### Mean nearest-neighbour distance, surface energy and maximum atomic spin moment of films with (001) faces

Below are 9 films with (001) faces with their mean nearest-neighbour distance, surface energy and maximum atomic spin moment. Each value was calculated in the unnamed code with PBEsol.

```
crystal       crystal structure    film  mean nearest-neighbour distance (Å)  surface energy (J/m²)  max. spin moment of an atom (μB)
Mn2PtIr(001)               C2/m   4.3 Å                               2.5475                  2.186                              3.40
CoRh(001)                  C2/m  11.8 Å                               2.5027                  2.648                              1.90
AlCo2Cu(001)               C2/c   6.2 Å                               2.4118                  1.796                              1.42
MnSe2(001)                 Pa-3   5.8 Å                               2.3629                  0.589                              2.94
FeGe(001)                 P2_13   6.9 Å                               2.3552                  1.691                              1.88
CoS2(001)                  Pa-3   5.4 Å                               2.1757                  0.642                              0.76
HfVO4(001)                 P2_1  14.9 Å                               1.9590                  2.457                              0.86
VInO3(001)                 Pnma   7.8 Å                               1.9516                  0.967                              1.30
CuWO4(001)                 P2/c   5.0 Å                               1.7954                  0.729                              0.58
```

Sorting by mean nearest-neighbour distance roughly sorts by maximum atomic spin moment too. Crystals with a larger mean nearest-neighbour distance mostly have a larger maximum atomic spin moment. One exception is CoS2(001). It has a larger mean nearest-neighbour distance than VInO3(001) (2.1757 Å against 1.9516 Å), but its maximum atomic spin moment is smaller (0.76 μB against 1.30 μB).